The density of states near the Fermi level and work function shown here for 14 films with (100) faces are calculated values. VASP 6.6.1 was used, with LDA as the method. The crystal structures had been relaxed with PBEsol before these calculations.

| crystal | crystal structure | film | DOS within 0.2 eV of the Fermi level (states/eV per atom) | work function (eV) |
|---|---|---|---|---|
| NbMo2(100) | Fmmm | 6.3 Å | 1.362 | 4.1 |
| RhRu(100) | C2 | 12.6 Å | 1.147 | 5.1 |
| IrRu(100) | C2/m | 17.5 Å | 1.056 | 5.6 |
| LiIr3(100) | Imm2 | 8.0 Å | 0.877 | 4.8 |
| SrAg2As2(100) | P4/nmm | 4.4 Å | 0.495 | 4.3 |
| MoGe2(100) | Pnma | 12.6 Å | 0.491 | 5.0 |
| CaSb2(100) | Cmcm | 11.4 Å | 0.472 | 3.9 |
| Pd2SiGe(100) | Pmn2_1 | 3.5 Å | 0.433 | 5.0 |
| SrPtGe3(100) | I4mm | 9.0 Å | 0.369 | 4.3 |
| WMoSi4(100) | C2/m | 15.6 Å | 0.311 | 4.7 |
| PdSe2(100) | Pa-3 | 6.2 Å | 0.271 | 5.3 |
| Hf6CN5(100) | C2/m | 20.3 Å | 0.265 | 2.6 |
| HfTi2Nb3C6(100) | C2/m | 6.6 Å | 0.246 | 4.1 |
| Pt2SiGe(100) | Pmma | 9.8 Å | 0.192 | 5.1 |

When the work function and the density of states near the Fermi level are compared across the table, no consistent relation is found.